# Computed basal-plane phonon-limited resistivity at 300 K, electron mean free path at 300 K, product of resistivity and mean free path and c-axis Drude plasma energy of crystals of space group R-3m that contain nitrogen

Each row is one of 7 crystals of space group R-3m that contain nitrogen. The columns hold basal-plane phonon-limited resistivity at 300 K, electron mean free path at 300 K, product of resistivity and mean free path and c-axis Drude plasma energy. The values come from PBEsol calculations run in the unnamed plane-wave code.

```
crystal  basal-plane phonon-limited resistivity at 300 K (μΩ cm)  electron mean free path at 300 K (nm)  resistivity × mean free path (×10⁻¹⁶ Ω m²)  c-axis Drude plasma energy (eV)
ZrHfN2                                                      12.1                                      6                                         7.3                             7.70
Zr2AlN                                                      26.8                                      7                                        17.2                             3.96
Ti2AlN                                                      21.6                                      9                                        15.6                             3.71
ScHfN2                                                       9.8                                     11                                        10.3                             6.81
HfTiN2                                                      16.3                                      4                                         7.1                             6.84
Hf2AlN                                                      21.4                                      8                                        16.2                             4.26
Hf3N2                                                       45.4                                      6                                        21.5                             3.81
```

Crystals with a higher c-axis Drude plasma energy mostly have a lower basal-plane phonon-limited resistivity at 300 K. ZrHfN2 and ScHfN2 run against this tendency. The c-axis Drude plasma energy of ZrHfN2 is higher, at 7.70 eV against 6.81 eV. Yet its basal-plane phonon-limited resistivity at 300 K is higher, at 12.1 μΩ cm against 9.8 μΩ cm. The c-axis Drude plasma energy ranges from 3.71 eV for Ti2AlN to 7.70 eV for ZrHfN2.